In this example we computed the minimum direct gap, ionisation energy and electron affinity of 8 films with (110) faces. Every calculation used PBE+D3(BJ) and was run in VASP 6.6.1. We did not relax the structures in this step. They had already been relaxed with PBEsol.

```
crystal       crystal structure    film  minimum direct gap (eV)  ionisation energy (eV)  electron affinity (eV)
CsRbCl2(110)             P4/mmm   6.7 Å                     4.58                   5.717                     1.1
SiO2(110)                 I-42d   5.3 Å                     4.16                   7.440                     3.3
CsI(110)              CsCl type  12.7 Å                     3.50                   4.926                     1.4
BP(110)             zinc blende  19.2 Å                     1.46                   5.461                     5.1
CdSe(110)           zinc blende  12.9 Å                     1.20                   5.655                     4.5
LaH3(110)                 Fm-3m  11.7 Å                     0.68                   2.465                     1.8
GeO2(110)                rutile  15.7 Å                     1.49                   7.761                     6.3
InAs(110)           zinc blende  12.9 Å                     0.60                   4.832                     4.2
```

The largest minimum direct gap in the table belonged to CsRbCl2(110), with 4.58 eV, and the smallest to InAs(110), with 0.60 eV. When we sorted the crystals by ionisation energy, the minimum direct gap mostly rose along with it: where the ionisation energy was higher, the minimum direct gap was usually larger too. The trend did not hold for every pair. CdSe(110) had the higher ionisation energy (5.655 eV against 4.926 eV), yet its minimum direct gap (1.20 eV) was smaller than that of CsI(110) (3.50 eV). The ionisation energy alone did not fix the minimum direct gap. For example, CsRbCl2(110) (5.717 eV) and CdSe(110) (5.655 eV) were very close in ionisation energy, but their minimum direct gap values, 4.58 eV and 1.20 eV, were clearly apart.